For 10 lead-doped crystals we compute the distance to the site's neighbours and change in volume per atom with PBE in VASP 6.6.1. The table gives the values.

| crystal | crystal structure | defect | mean distance to neighbours (Å) | change in volume (%) |
|---|---|---|---|---|
| HfAl3 | I4/mmm | Pb-doped, cell of 36 atoms | 3.00 | 1.775 |
| RbLaAl2As2 | Pm | Pb-doped, cell of 24 atoms | 2.93 | 1.080 |
| Al2GaInSb2As2 | Pm | Pb-doped, +1.2% biaxial strain in the (001) plane, cell of 32 atoms | 2.89 | 0.773 |
| TiTaMo6 | P4/mmm | Pb-doped, cell of 32 atoms | 2.83 | 1.487 |
| GaIn2As2P | P3m1 | Pb-doped, cell of 24 atoms | 2.73 | 1.920 |
| Ga2In3As2P3 | R3m | Pb-doped, cell of 30 atoms | 2.72 | 1.862 |
| AlB2P3 | P3m1 | Pb-doped, cell of 24 atoms | 2.57 | 1.821 |
| Sc3In2N5 | C2/m | Pb-doped, cell of 30 atoms | 2.42 | 2.843 |
| AlGa5N6 | Cm | Pb-doped, cell of 36 atoms | 2.25 | 3.456 |
| Ga3InN4 | P3m1 | Pb-doped, cell of 32 atoms | 2.24 | 3.834 |

The table shows a tendency for the change in volume per atom to decrease as the distance to the site's neighbours increases. A case that does not fit is the comparison of Pb-doped HfAl3 (distance to the site's neighbours 3.00 Å, change in volume per atom 1.775 %) with Pb-doped Al2GaInSb2As2 (distance to the site's neighbours 2.89 Å, change in volume per atom 0.773 %), where the larger distance to the site's neighbours is accompanied by a larger change in volume per atom. Pb-doped GaIn2As2P and Pb-doped AlB2P3 contradict the tendency too. The distance to the site's neighbours is 2.73 Å for Pb-doped GaIn2As2P and 2.57 Å for Pb-doped AlB2P3, so Pb-doped GaIn2As2P has the larger distance to the site's neighbours, yet the change in volume per atom of Pb-doped GaIn2As2P, at 1.920 %, is larger than the value of 1.821 % for Pb-doped AlB2P3. The mean distance to the site's neighbours is 2.30 Å among the 3 crystals that contain nitrogen and 2.81 Å among the others.